The table below contains 13 point defects in crystals that contain oxygen. For each of them it gives the maximum shift of a host atom, defect formation energy, outward shift of the neighbours and gap between filled and empty levels, which were calculated with rev-vdW-DF2 using VASP.

| crystal | crystal structure | defect | max. shift of a host atom (Å) | defect formation energy (eV) | mean outward shift of neighbours (Å) | gap between filled and empty levels (eV) |
|---|---|---|---|---|---|---|
| AlHO2 | Cmc2_1 | Al vacancy, cell of 31 atoms | 0.2 | 12.73 | 0.150 | 0.000 |
| MgSn3O4 | Pmm2 | O vacancy (next to 2 Mg and 2 Sn), cell of 31 atoms | 0.2 | 5.04 | 0.058 | 0.055 |
| BiC2O3 | C2/m | O vacancy (1-fold site), cell of 35 atoms | 0.6 | 3.98 | -0.273 | 1.575 |
| Mg2CdSnO4 | Pm | O vacancy (next to 2 Cd, 1 Mg and 1 Sn), cell of 31 atoms | 0.4 | 3.80 | -0.094 | 0.738 |
| PbO | P4/nmm | O vacancy, cell of 31 atoms | 0.1 | 3.66 | -0.058 | 0.080 |
| AlCoBi2O6 | Pmm2 | O vacancy (next to 2 Al), cell of 29 atoms | 1.0 | 2.76 | 0.236 | 0.068 |
| Hg2SO4 | P2/c | O vacancy (site 1 of 2), cell of 27 atoms | 1.2 | 2.36 | -0.317 | 2.040 |
| ZnCdH4O4 | P2/m | H vacancy (site 2 of 2), cell of 29 atoms | 0.9 | 2.36 | 0.049 | 0.000 |
| NiPO3 | C2/m | O vacancy (site 2 of 2), cell of 29 atoms | 1.3 | 2.11 | 0.139 | 0.440 |
| SiO2 | I4/mcm | O vacancy, cell of 23 atoms | 0.1 | 1.75 | -0.049 | 3.776 |
| NiH2O2 | P-3m1 | Ni vacancy, +0.75% biaxial strain in the (0001) plane, cell of 44 atoms | 1.5 | 0.48 | 0.161 | 0.000 |
| Zn3GeO4 | R3m | Ge vacancy, cell of 31 atoms | 0.5 | 0.21 | 0.213 | 0.299 |
| WMoO6 | Pm | W-on-Mo antisite, cell of 32 atoms | 0.0 | -0.50 | 0.007 | 1.365 |

The mean gap between filled and empty levels is 0.000 eV for the 3 crystals that contain hydrogen and 1.044 eV for all the others. The gap between filled and empty levels and the outward shift of the neighbours tend to run in opposite directions here: a larger gap between filled and empty levels usually comes with a smaller outward shift of the neighbours. Compare the Ge vacancy in Zn3GeO4 with the H vacancy in ZnCdH4O4. Although the Ge vacancy in Zn3GeO4 has the larger gap between filled and empty levels (0.299 eV, against 0.000 eV for the H vacancy in ZnCdH4O4), its outward shift of the neighbours of 0.213 Å is larger than the 0.049 Å of the H vacancy in ZnCdH4O4. The energies listed are for neutral defects. Atoms added or removed are exchanged with the pure elements.